### Volume per atom and bulk modulus of crystals of space group P2_13

Calculated values, PET-OMAD-S in UPET 0.3.1: volume per atom and bulk modulus for 11 crystals of space group P2_13, one row per crystal.

| crystal | volume per atom (Å³) | bulk modulus (GPa) |
|---|---|---|
| AlCo | 11.7 | 172.6 |
| AlRu | 13.7 | 193.5 |
| AlPd | 14.2 | 150.6 |
| NiAsS | 14.8 | 119.3 |
| IrAsSe | 17.5 | 155.2 |
| PdSeS | 18.1 | 95.2 |
| IrSbS | 18.2 | 148.9 |
| IrSbSe | 19.7 | 133.8 |
| Al2AsP | 19.8 | 73.7 |
| IrSbTe | 22.0 | 126.8 |
| Na3PSe3 | 24.3 | 20.1 |

Of all rows, AlRu shows the highest bulk modulus, at 193.5 GPa. The lowest bulk modulus belongs to Na3PSe3, at 20.1 GPa. On the whole the bulk modulus falls as the volume per atom rises, with some exceptions. Compare IrSbS and NiAsS. The volume per atom of IrSbS is larger (18.2 Å³ against 14.8 Å³), and still its bulk modulus is higher (148.9 GPa against 119.3 GPa). Replacing one element by the next in its group, IrSbS 148.9 GPa, IrSbSe 133.8 GPa, IrSbTe 126.8 GPa, lowers the bulk modulus each time.